Table of bulk modulus, Debye temperature, longitudinal speed of sound and lattice parameter a for crystals of space group P4/mmm

Below are calculated values of the bulk modulus, Debye temperature, longitudinal speed of sound and lattice parameter a for 8 crystals of space group P4/mmm. The method is PET-MAD-S 1.6+D3(BJ), and the program is UPET.

| crystal | bulk modulus (GPa) | elastic Debye temperature (K) | longitudinal speed of sound (km/s) | a (Å) |
|---|---|---|---|---|
| ScAl2F9 | 116 | 654.8 | 8.4 | 3.78 |
| Al2InF9 | 118 | 547.1 | 7.5 | 3.85 |
| Ba2ZrSnO6 | 156 | 533.1 | 6.6 | 4.17 |
| Li6SbAs | 39 | 419.9 | 5.0 | 4.40 |
| SrCa2AsN | 62 | 419.6 | 5.8 | 4.74 |
| SrCa2SbN | 60 | 385.5 | 5.4 | 4.85 |
| NaAgCl2 | 41 | 223.8 | 3.9 | 3.92 |
| CsKF2 | 26 | 168.7 | 3.1 | 4.04 |

The Debye temperature is highest for ScAl2F9, with 654.8 K. It is lowest for CsKF2, with 168.7 K. Crystals with a higher Debye temperature mostly have a higher longitudinal speed of sound as well. There are exceptions. Li6SbAs does not fit the pattern when set beside SrCa2AsN. Its Debye temperature is higher (419.9 K against 419.6 K). Its longitudinal speed of sound is lower (5.0 km/s against 5.8 km/s).

A calculated crystal is not necessarily one that can be made. These calculations do not decide this. Some of the crystals here are known only on paper.